# Films with (11-20) faces: band gap, electron affinity and ionisation energy

This section reports the band gap, electron affinity and ionisation energy of 18 films with (11-20) faces. The values were computed at the PBEsol+D3(BJ) level using VASP. The geometries used here come from an earlier relaxation with PBEsol.

```
crystal            crystal structure             film  band gap (eV)  electron affinity (eV)  ionisation energy (eV)
HgCdTe2(11-20)                  P3m1            9.2 Å           1.17                    4.04                     5.2
SiGe2Pb(11-20)                   R3m            4.2 Å           0.28                    4.42                     4.7
Na2Li2TeSe(11-20)                R3m            7.1 Å           2.21                    2.42                     4.6
In2AsN(11-20)                   P3m1            7.7 Å           0.38                    4.55                     4.9
GaBSb2(11-20)                    R3m            8.0 Å           0.27                    4.40                     4.7
MgZnSe2(11-20)                   R3m            6.1 Å           2.27                    3.55                     5.8
Zn2TeS(11-20)                   P3m1            4.0 Å           2.94                    2.94                     5.9
Cd2AsBr(11-20)                  P3m1            8.9 Å           0.82                    4.35                     5.2
AlGaInP3(11-20)                 P3m1            7.9 Å           1.27                    4.19                     5.5
AlBN2(11-20)                    P3m1           10.0 Å           2.61                    2.46                     5.1
InBAsP(11-20)                   P3m1            3.7 Å           1.01                    4.37                     5.4
AgBiS2(11-20)                   R-3m            6.2 Å           0.70                    4.50                     5.2
ZnS(11-20)                       R3m            7.6 Å           2.63                    3.52                     6.2
GaInBiAs(11-20)                  R3m           11.0 Å           0.32                    4.08                     4.4
GeSn(11-20)                     P3m1  4.3 Å, H-capped           1.50                    3.41                     4.9
K4TeSe(11-20)                   R-3m            8.3 Å           1.73                    2.07                     3.8
Al3InSb3As(11-20)                R3m            8.7 Å           0.49                    4.20                     4.7
ZnSiN2(11-20)                   P3m1            4.6 Å           1.14                    4.47                     5.6
```

The band gap ranges from 0.27 eV for GaBSb2(11-20) to 2.94 eV for Zn2TeS(11-20). Crystals with a larger band gap tend to have a smaller electron affinity.

The tendency does not hold for ZnSiN2(11-20) and GaInBiAs(11-20). Of the two, ZnSiN2(11-20) has the larger band gap, at 1.14 eV compared with 0.32 eV. Its electron affinity, however, is larger: 4.47 eV compared with 4.08 eV. AlBN2(11-20) and ZnS(11-20) have nearly the same band gap, at 2.61 eV and 2.63 eV. Their electron affinities, however, differ clearly: 2.46 eV and 3.52 eV. A mean band gap of 2.25 eV is found for the 4 crystals that contain zinc. The rest of the table gives a mean of 1.05 eV.